We calculated the band gaps for 7 crystals of two elements with rSCAN in VASP 6.6.1, and the results are listed below. A different method, r2SCAN+D3(BJ), was used earlier to relax the crystal structures. The mean atomic mass in the table is not a result of the calculations. It follows directly from the chemical formula.

| crystal | structure | band gap (eV) | mean atomic mass (u) |
|---|---|---|---|
| TeSe | C2 | 0.55 | 103.3 |
| PtSe2 | CdI2 type | 0.00 | 117.7 |
| ZrS2 | R-3m | 1.11 | 51.8 |
| ZrTe2 | R-3m | 0.00 | 115.5 |
| Ba2C | R-3m | 0.00 | 95.6 |
| ZrO2 | R-3m | 4.30 | 41.1 |
| ZrSe2 | R-3m | 0.59 | 83.1 |

The band gap and the mean atomic mass tend to move in opposite directions: where the band gap is larger, the mean atomic mass is mostly lower. Here is one case that does not fit: the band gap is 0.55 eV for TeSe and 0.00 eV for Ba2C, while the mean atomic mass is 103.3 u for TeSe and 95.6 u for Ba2C, so TeSe has the higher mean atomic mass of the two. Look at the series ZrO2 4.30 eV, ZrS2 1.11 eV, ZrSe2 0.59 eV, ZrTe2 0.00 eV. Only one element is swapped, each time for the next one down its group, and the band gap goes down every time. The crystals that contain zirconium, 4 in all, have a mean band gap of 1.50 eV, while the other crystals have a mean of 0.18 eV.